Take 6 crystals that contain sulfur. Their minimum direct gaps were worked out with LDA+U in Quantum ESPRESSO 7.5, and that is what the table shows. The starting point is a set of structures relaxed with PBEsol, a different method from the one behind these results. Keep in mind that the mean atomic mass is fixed by the formula and isn't calculated.

| crystal | minimum direct gap (eV) | mean atomic mass (u) |
|---|---|---|
| Cd3SeS2 (Imm2) | 0.60 | 80.1 |
| Zn4CdSe3S2 (I-4m2) | 1.13 | 67.5 |
| Zn3SeS2 (Imm2) | 1.66 | 56.5 |
| Mg4CdSe3S2 (I-4m2) | 1.85 | 51.1 |
| Be4CdSe3S2 (I-4m2) | 2.00 | 44.9 |
| CuSbS2O8 (Pm) | 1.16 | 31.5 |

On the whole, the higher the mean atomic mass, the smaller the minimum direct gap, as a rule rather than without fail. The tendency does not hold for every pair. Mg4CdSe3S2 has the higher mean atomic mass (51.1 u against 31.5 u for CuSbS2O8), yet its minimum direct gap of 1.85 eV is larger than that of CuSbS2O8, at 1.16 eV. Of all the crystals here, the minimum direct gap is largest for Be4CdSe3S2 (2.00 eV) and smallest for Cd3SeS2 (0.60 eV). Calculations like these can't show whether every one of these crystals can be made, and some are known only on paper.